Calculated Fermi velocity, mean nearest-neighbour distance, density of states near the Fermi level and minimum optical phonon frequency of crystals of three elements

This table gives Fermi velocity, mean nearest-neighbour distance, density of states near the Fermi level and minimum optical phonon frequency for 6 crystals of three elements. Calculations done in VASP 6.6.1 at the PBE+D3(BJ) level.

| crystal | mean Fermi velocity (×10⁵ m/s) | mean nearest-neighbour distance (Å) | DOS within 0.2 eV of the Fermi level (states/eV per atom) | min. optical phonon at Γ (cm⁻¹) |
|---|---|---|---|---|
| RhAsI (P3m1) | 5.16 | 2.5473 | 0.476 | 101 |
| InAgSn (half-Heusler) | 9.68 | 2.9296 | 0.312 | 73 |
| Li2AuSn (F-43m) | 10.75 | 2.7761 | 0.245 | 123 |
| ZrSeS (R3m) | 1.88 | 2.6134 | 0.178 | 99 |
| Be2BiBr (P3m1) | 3.06 | 2.4269 | 0.172 | -73 |
| Zn2SbBr (P3m1) | 3.58 | 2.6040 | 0.159 | 19 |

Trend: higher minimum optical phonon frequency, higher density of states near the Fermi level. It holds for most rows, not all. Not all pairs follow. For Li2AuSn, minimum optical phonon frequency is 123 cm⁻¹ and density of states near the Fermi level is 0.245 states/eV per atom. For RhAsI, minimum optical phonon frequency is 101 cm⁻¹ and density of states near the Fermi level is 0.476 states/eV per atom. So the higher minimum optical phonon frequency comes with the lower density of states near the Fermi level here. The minimum optical phonon frequency of Li2AuSn is the highest here, 123 cm⁻¹. That of Be2BiBr is the lowest, -73 cm⁻¹.

In the phonon table, a negative frequency stands for an imaginary one. Such a mode means the structure is unstable as given.